Below are the change in volume per atom, maximum gap near the Fermi level and distance to the site's neighbours of 13 arsenic-doped crystals. The values are results of GFN1-xTB calculations carried out with tblite.

```
crystal  crystal structure                                                                 defect  change in volume (%)  max. gap near the Fermi level (eV)  mean distance to neighbours (Å)
C                  diamond                                             As-doped, cell of 54 atoms                 4.354                                5.88                            1.776
BN             zinc blende                                             As-doped, cell of 54 atoms                 4.588                                8.27                            1.846
BP                    Imm2    As-doped, −1.2% biaxial strain in the (110) plane, cell of 32 atoms                 0.269                                1.70                            2.008
SiC                   R-3m                                             As-doped, cell of 28 atoms                -0.171                                0.90                            2.019
Si4SnC5                R3m                                             As-doped, cell of 40 atoms                 3.442                                1.26                            2.285
WSeS                  P3m1                                             As-doped, cell of 48 atoms                -1.062                                0.65                            2.520
WS2               P6_3/mmc   As-doped, +2.4% biaxial strain in the (0001) plane, cell of 24 atoms                -1.859                                0.70                            2.521
WSe2              P6_3/mmc                                             As-doped, cell of 24 atoms                -3.039                                0.37                            2.523
SiGe                    Cm                                             As-doped, cell of 36 atoms                -0.508                                0.36                            2.527
W2SeS3              Pmn2_1                                             As-doped, cell of 24 atoms                -2.760                                0.87                            2.554
MoS2              P6_3/mmc   As-doped, +3.6% biaxial strain in the (0001) plane, cell of 24 atoms                -1.332                                0.70                            2.601
MoSeS                P-6m2     As-doped, +2% biaxial strain in the (0001) plane, cell of 24 atoms                -1.059                                0.67                            2.652
MoSe2                  R3m  As-doped, −0.75% biaxial strain in the (0001) plane, cell of 36 atoms                -1.349                                0.83                            2.671
```

- For most crystals in the table, a larger change in volume per atom corresponds to a smaller distance to the site's neighbours.
- This does not hold for As-doped MoSeS and As-doped WS2: As-doped MoSeS has the larger change in volume per atom of the two, -1.059 % compared with -1.859 %, while its distance to the site's neighbours of 2.652 Å is larger than the 2.521 Å of As-doped WS2.
- The same kind of exception occurs for As-doped MoS2 and As-doped WSe2. Although As-doped MoS2 has the larger change in volume per atom of the two (-1.332 % against -3.039 %), its distance to the site's neighbours is larger: 2.601 Å against 2.523 Å.
- The largest change in volume per atom in the table is that of As-doped BN, 4.588 %, and the smallest is that of As-doped WSe2, -3.039 %.
- Of the crystals in the table, 3 contain carbon. Their mean change in volume per atom is 2.542 %, while that of the others is -0.811 %.